Calculated maximum atomic spin moment, density and mean nearest-neighbour distance of crystals that contain germanium

The table lists the maximum atomic spin moment, density and mean nearest-neighbour distance of 6 crystals that contain germanium. All values were calculated with PBE in VASP 6.6.1.

| crystal | structure | max. spin moment of an atom (μB) | density (g/cm³) | mean nearest-neighbour distance (Å) |
|---|---|---|---|---|
| AlCo4Ge | P-6m2 | 1.1 | 7.978 | 2.37 |
| TiNiGe | Pnma | 0.0 | 7.062 | 2.46 |
| Al2CoNi2Ge | P4mm | 0.6 | 6.864 | 2.50 |
| FeCuGe2O6 | R3 | 3.9 | 5.779 | 1.92 |
| MnGeO3 | R3c | 4.4 | 5.630 | 1.94 |
| Na2CuGe2O6 | P2_1/c | 0.6 | 3.551 | 1.87 |

Al2CoNi2Ge has the largest mean nearest-neighbour distance in the table, 2.50 Å. The smallest mean nearest-neighbour distance belongs to Na2CuGe2O6, with 1.87 Å. There is a trend. A higher density tends to go with a larger mean nearest-neighbour distance. Not every pair follows the trend. Take AlCo4Ge and Al2CoNi2Ge, with a density of 7.978 g/cm³ and 6.864 g/cm³. The mean nearest-neighbour distance values are 2.37 Å and 2.50 Å. So the mean nearest-neighbour distance of AlCo4Ge is smaller, against the trend.